For 11 crystals of space group R-3c, mean nearest-neighbour distance and density were computed with UPET at the PET-OMat-S+D3(BJ) level and are collected below. Unlike the other columns, the mean atomic mass comes from the formula alone.

| crystal | mean nearest-neighbour distance (Å) | density (g/cm³) | mean atomic mass (u) |
|---|---|---|---|
| AlF3 | 1.82 | 3.2 | 21.0 |
| Al2O3 | 1.86 | 3.9 | 20.4 |
| GaF3 | 1.92 | 4.4 | 31.7 |
| Ga2O3 | 1.94 | 6.3 | 37.5 |
| Na2Sb4O11 | 2.05 | 5.8 | 41.7 |
| InF3 | 2.10 | 4.7 | 43.0 |
| In2O3 | 2.15 | 7.1 | 55.5 |
| AlCl3 | 2.34 | 2.8 | 33.3 |
| AlInSe3 | 2.55 | 5.6 | 75.7 |
| YAlSe3 | 2.57 | 5.3 | 70.6 |
| Cs6Cl4O | 3.10 | 3.7 | 86.8 |

In general, mean atomic mass and mean nearest-neighbour distance rise together in this set. For Na2Sb4O11 and AlCl3, the trend is reversed: 41.7 u against 33.3 u in mean atomic mass, but 2.05 Å against 2.34 Å in mean nearest-neighbour distance, so the mean nearest-neighbour distance of Na2Sb4O11 is smaller. The series AlF3 1.82 Å, GaF3 1.92 Å, InF3 2.10 Å shows mean nearest-neighbour distance growing with every step down the group.